## Calculated mean nearest-neighbour distance and density for crystals of space group Cm that contain oxygen

Using SevenNet 0.13.0 with SevenNet-0, I calculated the mean nearest-neighbour distance and density of 8 crystals of space group Cm that contain oxygen, as listed below. The mean atomic mass was not a result of the calculations but followed from the formula.

| crystal | mean atomic mass (u) | mean nearest-neighbour distance (Å) | density (g/cm³) |
|---|---|---|---|
| Sc2GaBiO6 | 46.5 | 2.061 | 6.317 |
| ZnCdO2 | 52.4 | 2.072 | 5.978 |
| TaNbO5 | 50.6 | 1.894 | 5.825 |
| MgZnCd4O6 | 52.9 | 2.074 | 5.750 |
| ZrSi2Ge4SnO16 | 33.9 | 1.880 | 5.598 |
| Ba2SrTi3O9 | 43.3 | 2.057 | 5.472 |
| MgZnGe2O6 | 33.1 | 1.822 | 4.805 |
| Zr2TiGeO8 | 35.9 | 1.893 | 4.346 |

The smallest mean nearest-neighbour distance belonged to MgZnGe2O6 (1.822 Å) and the largest mean nearest-neighbour distance to MgZnCd4O6 (2.074 Å). There was a general tendency for a larger mean nearest-neighbour distance to go with a higher mean atomic mass. This did not hold for Sc2GaBiO6 compared with TaNbO5. With a larger mean nearest-neighbour distance of 2.061 Å against 1.894 Å, Sc2GaBiO6 still had a lower mean atomic mass, 46.5 u against 50.6 u. A close pair in mean nearest-neighbour distance was TaNbO5 and Zr2TiGeO8, at 1.894 Å and 1.893 Å. Their mean atomic mass was not close at all: 50.6 u and 35.9 u.